Calculations with PBE in SIESTA were carried out for 15 crystals of space group P4/nmm, and the resulting formation energy and mean nearest-neighbour distance are tabulated below. It should be kept in mind that the mean atomic mass depends only on the formula and is not a computed result.

```
crystal   mean atomic mass (u)  formation energy (eV/atom)  mean nearest-neighbour distance (Å)
HfCd                     145.4                       −0.09                                3.081
BaIF                      94.4                       −3.18                                3.015
BaBrF                     78.7                       −3.38                                2.943
TiCd                      80.1                       −0.08                                2.881
LaZnSbSe                 101.3                       −0.95                                2.881
SrPd2Sb2                 108.8                       −0.77                                2.865
BaClF                     63.9                       −3.51                                2.845
ZrCuSn2                   98.0                       −0.29                                2.841
LaZnSbS                   89.5                       −1.10                                2.820
MgAlSi                    26.5                       −0.02                                2.651
LaCuSbO                   85.1                       −1.66                                2.524
NiRuSi4                   45.4                       −0.30                                2.400
NaAgPdH4                  34.5                       −0.08                                1.888
ScAgC2                    44.2                        0.17                                1.823
LiScC2                    19.0                       −0.35                                1.784
```

Crystals with a larger mean nearest-neighbour distance are generally found to have a higher mean atomic mass as well, although the trend is not followed in every case. The trend does not hold for BaBrF and ZrCuSn2: although BaBrF has the larger mean nearest-neighbour distance of the two (2.943 Å against 2.841 Å), its mean atomic mass of 78.7 u is lower than the 98.0 u of ZrCuSn2. Likewise, the tendency is not followed by BaIF and SrPd2Sb2. For BaIF, a mean nearest-neighbour distance of 3.015 Å is found, against 2.865 Å for SrPd2Sb2, while the mean atomic mass of BaIF (94.4 u) is lower than that of SrPd2Sb2 (108.8 u). At one end of the range lies HfCd, whose mean nearest-neighbour distance of 3.081 Å is the largest in the table. At the other end lies LiScC2, with 1.784 Å.